The table below lists the density and minimum direct gap of 8 crystals that contain phosphorus, which we calculate with PBEsol in VASP.

```json
[
  {"crystal": "Ga3InTl2P6", "structure": "P-4m2", "density (g/cm³)": 5.505, "minimum direct gap (eV)": 0.33},
  {"crystal": "InPO4", "structure": "Cmmm", "density (g/cm³)": 5.798, "minimum direct gap (eV)": 1.02},
  {"crystal": "Ca2PBr", "structure": "P-6m2", "density (g/cm³)": 2.582, "minimum direct gap (eV)": 1.36},
  {"crystal": "GaIn5P6", "structure": "P-4m2", "density (g/cm³)": 4.693, "minimum direct gap (eV)": 0.65},
  {"crystal": "Ga4AsP3", "structure": "Cm", "density (g/cm³)": 4.482, "minimum direct gap (eV)": 1.33},
  {"crystal": "Al3As2P", "structure": "P6_3mc", "density (g/cm³)": 3.282, "minimum direct gap (eV)": 1.78},
  {"crystal": "B5SbAs2P2", "structure": "Imm2", "density (g/cm³)": 4.749, "minimum direct gap (eV)": 0.31},
  {"crystal": "Bi4PIO4", "structure": "C2/m", "density (g/cm³)": 9.118, "minimum direct gap (eV)": 0.25}
]
```

Most crystals that have a larger minimum direct gap show a lower density. The tendency does not hold for InPO4 and B5SbAs2P2. With 1.02 eV against 0.31 eV, InPO4 has the larger minimum direct gap, yet its density (5.798 g/cm³) is higher than that of B5SbAs2P2 (4.749 g/cm³). Of all crystals in the table, Bi4PIO4 has the highest density (9.118 g/cm³) and Ca2PBr the lowest (2.582 g/cm³).